The table below lists the mean nearest-neighbour distance and surface energy of 9 films that contain nitrogen, all calculated with PBEsol in CP2K 2026.2.

```
crystal        crystal structure    film  mean nearest-neighbour distance (Å)  surface energy (J/m²)
Ca2BrN(11-20)               R-3m   7.3 Å                                 2.45                   0.90
HfN(001)               rock salt  13.5 Å                                 2.19                   1.78
NbN(110)                  I4_1md   6.1 Å                                 2.13                   3.07
HfTi2CN2(010)               Immm   8.8 Å                                 2.10                   1.60
AlN(0001)               P6_3/mmc  12.6 Å                                 1.92                   1.01
GeSnN2(010)                 Ima2   3.8 Å                                 1.90                   1.10
YAl2N3(10-10)              P-3m1   5.4 Å                                 1.90                   2.96
NbNO(110)                 I4_1md   7.0 Å                                 1.89                   1.47
ZnSiN2(100)               Pna2_1  10.5 Å                                 1.77                   2.05
```

We looked for a connection between mean nearest-neighbour distance and surface energy in these data but found none that is clear. At one end of the range is NbN(110), whose surface energy is highest in the table at 3.07 J/m², and at the other end is Ca2BrN(11-20), whose surface energy is lowest, at 0.90 J/m².